## Computed effective hole mass and band gap across crystals that contain tin

We report here the effective hole mass and band gap of 15 crystals that contain tin. Each value comes from a GLLB-SC calculation run in GPAW. These calculations start from structures that had previously been relaxed with PBE.

| crystal | hole mass (mₑ) | band gap (eV) |
|---|---|---|
| Hf3SnO8 (Cmmm) | 2.24 | 5.38 |
| TiSnPb2O6 (R3m) | 0.98 | 4.22 |
| HfSn3O8 (Pmmm) | 1.72 | 3.46 |
| HfSn3C4 (P-43m) | 0.89 | 2.88 |
| Zr2SnN4 (Imma) | 0.71 | 2.81 |
| GeSnO4 (P-42_1m) | 2.17 | 2.46 |
| Na2SrSnO4 (P-6m2) | 2.91 | 1.77 |
| Mg3SnPb2Se6 (C2/m) | 0.31 | 1.35 |
| Si9SnC2 (P3) | 0.34 | 1.11 |
| SnPbTeS (R3m) | 0.15 | 0.65 |
| Si14GeSn (P-42m) | 0.22 | 0.64 |
| ZnSnAsP (Cc) | 0.12 | 0.64 |
| Si3Ge3SnC (Cm) | 0.18 | 0.45 |
| TiSn3TeS7 (R3m) | 0.86 | 0.42 |
| CdSnTeSe (Pmm2) | 0.50 | 0.38 |

The largest band gap in the table belongs to Hf3SnO8, at 5.38 eV, and the smallest to CdSnTeSe, at 0.38 eV. There is a general tendency for the effective hole mass to be larger in crystals whose band gap is larger. Against this trend, SnPbTeS has a larger band gap than CdSnTeSe (0.65 eV versus 0.38 eV), and still the effective hole mass of SnPbTeS is smaller: 0.15 mₑ against 0.50 mₑ. A further exception appears for TiSnPb2O6 and Na2SrSnO4. Here TiSnPb2O6 has a larger band gap, 4.22 eV compared with 1.77 eV, but an effective hole mass that is smaller, 0.98 mₑ compared with 2.91 mₑ.